## Calculated Fermi velocity and maximum atomic spin moment for crystals that contain manganese

This table holds the calculated Fermi velocity and maximum atomic spin moment of 14 crystals that contain manganese. The calculations were done in Quantum ESPRESSO 7.5 at the r2SCAN level. All calculations start from structures relaxed beforehand with PBEsol.

```json
[
  {"crystal": "BaMnAu2", "structure": "P4/mmm", "mean Fermi velocity (×10⁵ m/s)": 5.1, "max. spin moment of an atom (μB)": 4.35},
  {"crystal": "MnS", "structure": "rock salt", "mean Fermi velocity (×10⁵ m/s)": 5.4, "max. spin moment of an atom (μB)": 4.29},
  {"crystal": "TiMnHg2", "structure": "P4/mmm", "mean Fermi velocity (×10⁵ m/s)": 5.7, "max. spin moment of an atom (μB)": 4.21},
  {"crystal": "MnCoPdPt", "structure": "Pmmm", "mean Fermi velocity (×10⁵ m/s)": 4.4, "max. spin moment of an atom (μB)": 3.95},
  {"crystal": "MnFeNiPd", "structure": "P4mm", "mean Fermi velocity (×10⁵ m/s)": 4.4, "max. spin moment of an atom (μB)": 3.87},
  {"crystal": "MnCoNi2", "structure": "Pmmm", "mean Fermi velocity (×10⁵ m/s)": 4.5, "max. spin moment of an atom (μB)": 3.59},
  {"crystal": "MnRu2Si", "structure": "Heusler", "mean Fermi velocity (×10⁵ m/s)": 3.8, "max. spin moment of an atom (μB)": 3.36},
  {"crystal": "MnFeCo2", "structure": "P2/m", "mean Fermi velocity (×10⁵ m/s)": 5.0, "max. spin moment of an atom (μB)": 3.35},
  {"crystal": "MnCo", "structure": "P4/mmm", "mean Fermi velocity (×10⁵ m/s)": 3.7, "max. spin moment of an atom (μB)": 3.33},
  {"crystal": "MnFeCoNi", "structure": "P4mm", "mean Fermi velocity (×10⁵ m/s)": 3.5, "max. spin moment of an atom (μB)": 3.32},
  {"crystal": "Mn2FeCo", "structure": "Immm", "mean Fermi velocity (×10⁵ m/s)": 3.3, "max. spin moment of an atom (μB)": 3.19},
  {"crystal": "MnAlCo2", "structure": "Heusler", "mean Fermi velocity (×10⁵ m/s)": 2.3, "max. spin moment of an atom (μB)": 3.11},
  {"crystal": "Mn2FeNi", "structure": "P4mm", "mean Fermi velocity (×10⁵ m/s)": 2.5, "max. spin moment of an atom (μB)": 2.91},
  {"crystal": "Mn3Si", "structure": "Fm-3m", "mean Fermi velocity (×10⁵ m/s)": 2.6, "max. spin moment of an atom (μB)": 2.86}
]
```

Crystals with a higher Fermi velocity mostly have a larger maximum atomic spin moment as well. MnFeCo2 and MnCoPdPt go against this tendency. With a Fermi velocity of 5.0 ×10⁵ m/s, MnFeCo2 is above MnCoPdPt (4.4 ×10⁵ m/s), while the maximum atomic spin moment of MnFeCo2, 3.35 μB, is smaller than that of MnCoPdPt, 3.95 μB. The tendency also breaks down for TiMnHg2 and BaMnAu2. Although TiMnHg2 has a higher Fermi velocity than BaMnAu2, 5.7 ×10⁵ m/s versus 5.1 ×10⁵ m/s, its maximum atomic spin moment of 4.21 μB is smaller than the 4.35 μB of BaMnAu2. The Fermi velocity is almost equal for BaMnAu2 (5.1 ×10⁵ m/s) and MnFeCo2 (5.0 ×10⁵ m/s). Their maximum atomic spin moment differs clearly, with 4.35 μB against 3.35 μB. TiMnHg2 has the highest Fermi velocity of all entries (5.7 ×10⁵ m/s), while MnAlCo2 has the lowest (2.3 ×10⁵ m/s).